Below are 9 crystals of four elements with their band gap, volume per atom and density, all calculated with LDA+U using VASP 6.6.1. Whether all these crystals can be made is not shown by such calculations, and some of them exist only on paper.

```
crystal             band gap (eV)  volume per atom (Å³)  density (g/cm³)
Al2CuAsTe2 (I-4m2)           1.07                 24.96              5.0
AlGa2Cu3S6 (C2/m)            0.78                 18.24              4.2
NaVAgF6 (F-43m)              0.00                 15.54              3.5
BaSn2PbO6 (P4/mmm)           1.36                 13.49              8.3
Ba2HfTiO6 (P4/mmm)           2.52                 13.29              7.5
YbWSnO6 (P4mm)               0.00                 13.04              8.1
ScVPb2O6 (Amm2)              1.74                 12.85              7.8
Sr2HfTiO6 (P4/mmm)           2.67                 12.59              6.6
SrLaAlO4 (I4mm)              2.94                 12.20              6.2
```

- Crystals with a larger band gap mostly have a smaller volume per atom.
- The tendency does not hold for Al2CuAsTe2 against YbWSnO6. With a band gap of 1.07 eV against 0.00 eV, Al2CuAsTe2 still has a volume per atom of 24.96 Å³, which is larger than the 13.04 Å³ of YbWSnO6.
- The 6 crystals that contain oxygen have a mean band gap of 1.87 eV, the others one of 0.62 eV.